## Results for point defects in crystals that contain magnesium: defect formation energy, maximum shift of a host atom and outward shift of the neighbours

We computed defect formation energy, maximum shift of a host atom and outward shift of the neighbours with SevenNet-l3i5 in SevenNet for 11 point defects in crystals that contain magnesium, and the table gives the results.

| crystal | crystal structure | defect | defect formation energy (eV) | max. shift of a host atom (Å) | mean outward shift of neighbours (Å) |
|---|---|---|---|---|---|
| MgO | wurtzite | Mg vacancy, cell of 47 atoms | 3.1 | 0.51 | 0.30 |
| Mg8SiGe3 | Pm-3m | Ge vacancy, cell of 23 atoms | 2.0 | 0.06 | -0.06 |
| Mg3P2 | P-3m1 | Mg vacancy (6-fold site), cell of 29 atoms | 1.6 | 0.25 | 0.15 |
| Mg2BiO4 | spinel | Bi-on-Mg antisite, cell of 28 atoms | 3.3 | 0.16 | 0.14 |
| MgZn3O4 | I-42m | Mg-on-Zn antisite (site 1 of 2), cell of 32 atoms | -2.4 | 0.02 | -0.02 |
| RbMgF3 | cubic perovskite | F vacancy, cell of 34 atoms | 5.5 | 0.24 | 0.24 |
| MgAu | CsCl type | Mg-on-Au antisite, cell of 32 atoms | -0.3 | 0.18 | 0.12 |
| MgZn2O3 | I-4m2 | Mg-on-Zn antisite, −2.4% biaxial strain in the (001) plane, cell of 30 atoms | -2.4 | 0.03 | -0.02 |
| Mg2Zn3CdO6 | P3m1 | O vacancy (site 2 of 6), cell of 47 atoms | 3.9 | 0.22 | 0.00 |
| Mg4ZnO5 | I4/m | Mg vacancy, cell of 39 atoms | 6.9 | 0.20 | 0.14 |
| CaMgO2 | R-3m | O vacancy, cell of 27 atoms | 7.3 | 0.03 | 0.03 |

For the maximum shift of a host atom, the extremes are the Mg vacancy in MgO (0.51 Å) and the Mg-on-Zn antisite in MgZn3O4 (0.02 Å). The maximum shift of a host atom and the outward shift of the neighbours move in the same direction for most of these crystals, with a larger maximum shift of a host atom generally meaning a larger outward shift of the neighbours. Look at the O vacancy in Mg2Zn3CdO6 and the Bi-on-Mg antisite in Mg2BiO4 to see that the rule is not strict: the O vacancy in Mg2Zn3CdO6 has a larger maximum shift of a host atom (0.22 Å against 0.16 Å), but a smaller outward shift of the neighbours (0.00 Å against 0.14 Å). The defects are neutral, and their energies are for atoms exchanged with the pure elements.